We consider here 12 crystals of four elements, whose volume per atom, minimum optical phonon frequency and shear modulus were computed with MACE-MPA-0 in MACE and are listed in the table that follows.

| crystal | volume per atom (Å³) | min. optical phonon at Γ (cm⁻¹) | shear modulus (GPa) |
|---|---|---|---|
| BaSr2Hf3O9 (Cmmm) | 14.42 | -69 | 97.3 |
| WMoSi2C4 (P3m1) | 11.56 | -65 | 92.1 |
| MnFe7Ni5Pt (P4mm) | 11.79 | 42 | 86.3 |
| ZrHfTa2O8 (Pm) | 11.08 | 68 | 71.2 |
| ZnCo3Au3Pd (P4mm) | 14.64 | 45 | 56.5 |
| LiAgIr2O6 (R3) | 10.97 | 73 | 53.9 |
| YAlInN3 (P2_1) | 14.56 | 100 | 50.7 |
| InBPN (P3m1) | 14.21 | 96 | 38.6 |
| Pt5RuSiGe2 (Pm) | 15.24 | 32 | 35.5 |
| Al3GaIn2Sb6 (Cm) | 31.76 | 39 | 22.1 |
| GaAuAsCl (I2_12_12_1) | 28.55 | 31 | 9.9 |
| CuRu2P2I2 (F-43m) | 22.04 | 46 | 7.2 |

The extremes of shear modulus are found in BaSr2Hf3O9 (97.3 GPa) and CuRu2P2I2 (7.2 GPa). The volume per atom and the shear modulus broadly move in opposite directions: where the one is larger, the other is usually lower. Compare BaSr2Hf3O9 with LiAgIr2O6: the volume per atom is larger for BaSr2Hf3O9 (14.42 Å³, against 10.97 Å³), whereas the shear modulus is higher (97.3 GPa, against 53.9 GPa). The tendency is also broken by ZnCo3Au3Pd and InBPN. Of the two, ZnCo3Au3Pd has the larger volume per atom, 14.64 Å³ as against 14.21 Å³, while its shear modulus (56.5 GPa) is nonetheless higher than that of InBPN (38.6 GPa). Averaged over the 3 crystals that contain oxygen, the shear modulus is 74.1 GPa, compared with 44.3 GPa for the others. Although the volume per atom of BaSr2Hf3O9, 14.42 Å³, is close to that of InBPN, 14.21 Å³, their shear moduli differ markedly, at 97.3 GPa and 38.6 GPa.

As is customary, imaginary phonon frequencies appear in the table as negative numbers. Any such value indicates that the structure in question is not stable as it stands.